## Calculated volume per atom, Young's modulus, maximum zone-centre phonon frequency without LO shift and bulk modulus for crystals that contain phosphorus

For this comparison I took 10 crystals that contain phosphorus and calculated their volume per atom, Young's modulus, maximum zone-centre phonon frequency without LO shift and bulk modulus with SevenNet-l3i5, using SevenNet.

```
crystal          volume per atom (Å³)  Young's modulus (GPa)  max. phonon at Γ, no LO shift (cm⁻¹)  bulk modulus (GPa)
Li6AsPO8 (P23)                   10.3                  92.15                                967.66                63.4
B5As4P (R3m)                     13.6                 164.12                                624.03               129.8
CoAgP4 (P2_1/c)                  15.7                  84.75                                480.70               128.0
MgSiP2 (I-42d)                   21.2                  75.93                                426.58                69.5
Al2BiP (R-3m)                    21.4                  65.94                                276.75                66.8
Al2GaAsP2 (Cm)                   21.6                  96.06                                404.66                75.8
Al5As2P3 (R3m)                   21.8                  95.92                                425.37                79.3
In4AsP3 (P3m1)                   27.2                  76.19                                329.41                55.0
In3AsP2 (I-4m2)                  27.5                  74.90                                322.34                54.8
In8As3P5 (Pm)                    27.6                  72.30                                321.13                53.2
```

The maximum zone-centre phonon frequency without LO shift and the volume per atom largely move against each other: the higher the one, the smaller the other, as a rule. The tendency does not hold for In4AsP3 compared with Al2BiP. Although the maximum zone-centre phonon frequency without LO shift of In4AsP3 is higher (329.41 cm⁻¹ against 276.75 cm⁻¹), its volume per atom, 27.2 Å³, is larger than the 21.4 Å³ of Al2BiP.